The rows hold 11 point defects in crystals that contain silver. Their substitution energy and gap between filled and empty levels are calculated values, obtained with r2SCAN in VASP.

```
crystal      crystal structure                      defect  substitution energy (eV)  gap between filled and empty levels (eV)
ZnAg2SiO4                   Pc  Ga-doped, cell of 32 atoms                      4.95                                     0.000
AgCSN                     Pnnm  Bi-doped, cell of 32 atoms                      2.09                                     0.000
ZnCuAgSiTe4                I-4   B-doped, cell of 32 atoms                      1.21                                     0.000
Ag2SeO4                   Fddd  Li-doped, cell of 28 atoms                     -3.31                                     0.953
CsRbAgSbCl6              F-43m  As-doped, cell of 40 atoms                      0.94                                     1.384
CdAg2SiS4               Pmn2_1  Zn-doped, cell of 32 atoms                     -0.18                                     1.585
ZnAg2GeTe4                 I-4  As-doped, cell of 32 atoms                      0.96                                     0.000
AlGaAg2Se4                 I-4  Sn-doped, cell of 32 atoms                      2.38                                     0.000
CdCuAgSnSe4                I-4   S-doped, cell of 40 atoms                     -0.10                                     0.034
Ga2Ag2Te3S                  C2  As-doped, cell of 32 atoms                      0.97                                     0.106
ZnAg2SiS4                   Pc  As-doped, cell of 32 atoms                      1.99                                     0.512
```

Crystals with a larger gap between filled and empty levels tend to have a lower substitution energy. As-doped ZnAg2SiS4 breaks the tendency. With 0.512 eV, its gap between filled and empty levels is larger than the 0.000 eV of As-doped ZnAg2GeTe4. Its substitution energy of 1.99 eV is higher than the 0.96 eV of As-doped ZnAg2GeTe4. Averaged over the 3 crystals that contain tellurium, the gap between filled and empty levels is 0.035 eV. Over all other crystals it is 0.558 eV. Defects are treated as neutral. Atoms are exchanged with the pure elements, and the energies refer to that.